Values of maximum atomic spin moment and maximum gap near the Fermi level calculated for point defects in crystals that contain zinc

The maximum atomic spin moment and maximum gap near the Fermi level reported here for 7 point defects in crystals that contain zinc are calculated values. They were obtained with VASP 6.6.1, using EV93. The geometries were not relaxed in these calculations but had been optimized earlier with r2SCAN.

```
crystal	crystal structure	defect	max. spin moment of an atom (μB)	max. gap near the Fermi level (eV)
TiZnO3	R-3	Ag-doped, cell of 40 atoms	0.41	2.3
ZnWO4	P2/c	Ag-doped, cell of 24 atoms	0.44	2.0
ZnS	wurtzite	Pd-doped, cell of 36 atoms	0.94	1.9
Zn3Al2Se6	R3	Bi-doped, cell of 44 atoms	0.28	1.6
ZnO	wurtzite	Au-doped, cell of 36 atoms	0.32	0.8
ZnTe	wurtzite	P-doped, cell of 36 atoms	0.28	0.6
Cu2ZnSnS4	I-42m	Mn-doped, cell of 32 atoms	3.78	0.3
```

The maximum gap near the Fermi level ranges from 0.3 eV for Mn-doped Cu2ZnSnS4 to 2.3 eV for Ag-doped TiZnO3. The maximum atomic spin moment does not follow the maximum gap near the Fermi level in any clear way for these crystals.